For 9 crystals that contain yttrium we tabulate the minimum direct gaps. These are computed results, obtained with HSE06@PBE using GPAW 26.7.0. The geometries used here come from an earlier relaxation with PBEsol. Unlike the other columns, the mean atomic mass is fixed by the formula and was not computed.

| crystal | structure | mean atomic mass (u) | minimum direct gap (eV) |
|---|---|---|---|
| Y2CdSe4 | spinel | 86.59 | 1.48 |
| Ba2YInSe5 | Cmc2_1 | 97.03 | 1.95 |
| YInN2 | I4_1/amd | 57.94 | 2.45 |
| Y3AgTeSeS3 | P-6 | 75.26 | 2.49 |
| YAlInN3 | Imm2 | 45.45 | 2.49 |
| Y2GaBN4 | Pm | 39.30 | 3.05 |
| LaYAl2O6 | I-42m | 37.78 | 5.46 |
| LaLuY2O6 | P3m1 | 58.77 | 6.29 |
| RbYF4 | R-3m | 41.73 | 9.39 |

The minimum direct gap ranges from 1.48 eV for Y2CdSe4 up to 9.39 eV for RbYF4. As a general trend, a crystal with a larger minimum direct gap tends to have a lower mean atomic mass. The trend does not hold for LaLuY2O6 and YAlInN3. Although the minimum direct gap of LaLuY2O6 is larger (6.29 eV against 2.49 eV), its mean atomic mass of 58.77 u is higher than the 45.45 u of YAlInN3. The 3 crystals that contain selenium have a mean minimum direct gap of 1.97 eV, the others a mean of 4.86 eV.